Calculated values of volume per atom and density for crystals that contain iodine

I ran r2SCAN calculations in the unnamed plane-wave code for 12 crystals that contain iodine, and the table gives the volume per atom and density that came out of them. I did not calculate the mean atomic mass. It comes directly from the chemical formula.

| crystal | structure | volume per atom (Å³) | mean atomic mass (u) | density (g/cm³) |
|---|---|---|---|---|
| TlI | CsCl type | 38.2 | 165.6 | 7.19 |
| SrTlI3 | cubic perovskite | 51.5 | 134.5 | 4.34 |
| Cs2SnI6 | Fm-3m | 46.1 | 127.3 | 4.58 |
| AgI | wurtzite | 35.6 | 117.4 | 5.48 |
| CsZnI3 | cubic perovskite | 38.3 | 115.8 | 5.02 |
| NaSrI3 | cubic perovskite | 52.4 | 98.3 | 3.12 |
| CuI | CsCl type | 24.5 | 95.2 | 6.44 |
| MgI2 | fluorite | 35.3 | 92.7 | 4.36 |
| NaMgI3 | cubic perovskite | 38.8 | 85.6 | 3.67 |
| CaI | WC type | 33.3 | 83.5 | 4.17 |
| KI | CsCl type | 39.5 | 83.0 | 3.49 |
| KI | P6_3/mmc | 55.6 | 83.0 | 2.48 |

The density ranges from 2.48 g/cm³ for KI (P6_3/mmc) to 7.19 g/cm³ for TlI. As a tendency, the density and the mean atomic mass rise together in this table. The tendency does not hold for CuI and SrTlI3. The density of CuI is 6.44 g/cm³ and that of SrTlI3 is 4.34 g/cm³, but the mean atomic mass of CuI, 95.2 u, is lower than the 134.5 u of SrTlI3. I find SrTlI3 less dense than CuI even though its atoms are heavier. Each atom occupies 51.5 Å³, against 24.5 Å³ in CuI, and this outweighs the extra mass.